For 6 sheets that contain sulfur we computed the mean nearest-neighbour distance and effective electron mass at the LDA level in GPAW 26.7.0. The results are given in the following table.

| crystal | form | mean nearest-neighbour distance (Å) | electron mass (mₑ) |
|---|---|---|---|
| GeS | single layer | 2.3654 | 0.1 |
| Ga2SeS | 3 layers | 2.3852 | 0.4 |
| Sc3BiTe2Se2S2 | single layer | 2.6448 | 0.4 |
| BiSbS3 | single layer | 2.7030 | 0.1 |
| ScBiTeSeS | single layer | 2.7140 | 0.4 |
| Bi2S3 | single layer | 2.7445 | 0.1 |

The largest mean nearest-neighbour distance in the table belongs to Bi2S3 (2.7445 Å), and the smallest to GeS (2.3654 Å). We see no clear link between the effective electron mass and the mean nearest-neighbour distance for these crystals.